In this example we computed the change in volume per atom, distance to the site's neighbours and maximum gap near the Fermi level of 9 point defects in crystals that contain tin. Every calculation used PBEsol and was run in VASP.

```
crystal    crystal structure                      defect  change in volume (%)  mean distance to neighbours (Å)  max. gap near the Fermi level (eV)
Si2GeSnO8                 Pm                      25% Al                 1.945                           1.9067                                 2.3
Ge2SnN4                  R3m  Al-doped, cell of 28 atoms                 0.022                           1.9671                                 1.4
GeSn3O8                 P2/m  Ga-doped, cell of 24 atoms                -1.664                           1.9896                                 1.2
ZnSnO3                  C2/m  Bi-doped, cell of 30 atoms                 0.909                           2.2254                                 1.0
SnSiO4                  Cmmm                     6.25% N                 0.868                           2.0521                                 0.9
Rb2Sn2O3                R-3m                    12.5% Bi                -0.743                           2.1322                                 0.7
BaSnO2                  P4mm                      25% In                 2.759                           2.2481                                 0.5
BaSnO3                I4/mcm  Cl-doped, cell of 30 atoms                 5.791                           2.4416                                 0.5
SiGe4SnN8               C2/m  Sb-doped, cell of 28 atoms                 3.675                           2.0872                                 0.4
```

When we sorted the crystals by distance to the site's neighbours, the maximum gap near the Fermi level mostly went the other way: where the distance to the site's neighbours was larger, the maximum gap near the Fermi level was usually smaller. The trend did not hold for every pair. Bi-doped ZnSnO3 had the larger distance to the site's neighbours (2.2254 Å against 2.0872 Å), yet its maximum gap near the Fermi level (1.0 eV) was larger than that of Sb-doped SiGe4SnN8 (0.4 eV). It was also useful to average by group. For the 4 crystals that contain germanium, the mean distance to the site's neighbours came to 1.9877 Å, compared with 2.2199 Å for the remaining crystals. The distance to the site's neighbours was largest for Cl-doped BaSnO3 at 2.4416 Å and smallest for Si2GeSnO8 with 25% Al at 1.9067 Å.